### Crystals that contain boron: minimum direct gap and density

The minimum direct gap and density shown here for 17 crystals that contain boron are calculated values. VASP was used, with PBEsol as the method.

```
crystal           minimum direct gap (eV)  density (g/cm³)
AlBAs2 (Pmn2_1)                      0.30              4.4
Mg3BN3 (P4/mmm)                      0.37              2.8
CuBS2 (R3m)                          0.38              4.0
Ga3B3AsN5 (Cm)                       0.57              4.8
Ga2BP3 (I-4m2)                       0.57              4.0
NaLiB2C2 (P-6m2)                     0.95              2.5
LaScB2Te6 (R-3)                      1.08              5.2
GaBAsP (R3m)                         1.18              4.6
ScAl3B2N6 (Cm)                       1.52              3.2
GaCu2BS4 (I-4)                       1.83              4.4
AlBN2 (C2)                           2.60              3.1
VZn2BO6 (R3)                         2.62              5.0
GaPbBO4 (Pnma)                       3.23              6.8
Al4GaBN6 (P3m1)                      3.50              3.8
GePbB2O6 (R-3)                       4.30              6.0
NaLiB2Br8 (Amm2)                     4.51              3.0
Al2PbB2O7 (R32)                      4.62              3.9
```

The highest density in the table is found for GaPbBO4 (6.8 g/cm³), the lowest for NaLiB2C2 (2.5 g/cm³). The minimum direct gap cannot be told from the density here, since no clear relation between the two is found. Among the listed crystals, 3 contain lead. Their mean density is 5.6 g/cm³, against 3.9 g/cm³ for the others.